# Calculated values of band gaps for crystals that contain cadmium

The table lists the band gaps of 9 crystals that contain cadmium, calculated with LDA in PySCF 2.15.1. All structures used here were relaxed beforehand with PBE. The mean atomic mass follows from the formula alone and does not depend on the calculations.

```
crystal     structure  band gap (eV)  mean atomic mass (u)
CdS         rock salt          0.000                    72
Cd3BiP           Cmme          0.000                   115
Cd3AsP           Cmme          0.000                    89
Cd3SbP           Cmme          0.000                    98
CdS         NiAs type          0.179                    72
Cd3SeS2          P3m1          0.361                    80
CdTe      zinc blende          0.453                   120
In2CdTe4          I-4          0.690                   122
CdS       zinc blende          0.709                    72
```

The mean atomic mass and the band gap show no clear relation in this set.

The band gaps here come from LDA, which usually gives values smaller than measured ones.